Crystals that contain oxygen, calculated density, band gap, net spin moment per atom and volume per atom

For 6 crystals that contain oxygen, density, band gap, net spin moment per atom and volume per atom were calculated with LDA, using SIESTA 5.4.2.

| crystal | structure | density (g/cm³) | band gap (eV) | net moment per atom (μB) | volume per atom (Å³) |
|---|---|---|---|---|---|
| Hf2TiVO8 | Imm2 | 7.400 | 0.00 | 0.083 | 10.917 |
| Hf2NbVO8 | Cmm2 | 7.676 | 0.00 | 0.167 | 11.335 |
| CoIrSb2O6 | P4mm | 8.573 | 0.00 | 0.147 | 11.441 |
| Sr2CrO4 | I4/mmm | 5.639 | 0.00 | 0.257 | 12.251 |
| LiFeAsO4 | Pnma | 4.545 | 0.00 | 0.573 | 10.527 |
| CdCoO2 | P-4m2 | 6.556 | 0.00 | 0.754 | 12.877 |

The density is highest for CoIrSb2O6, at 8.573 g/cm³, and lowest for LiFeAsO4, at 4.545 g/cm³. Where the density is higher, the net spin moment per atom is usually smaller. Hf2NbVO8 does not fit this trend. Its density is higher than that of Hf2TiVO8 (7.676 g/cm³ against 7.400 g/cm³), yet its net spin moment per atom is larger (0.167 μB against 0.083 μB).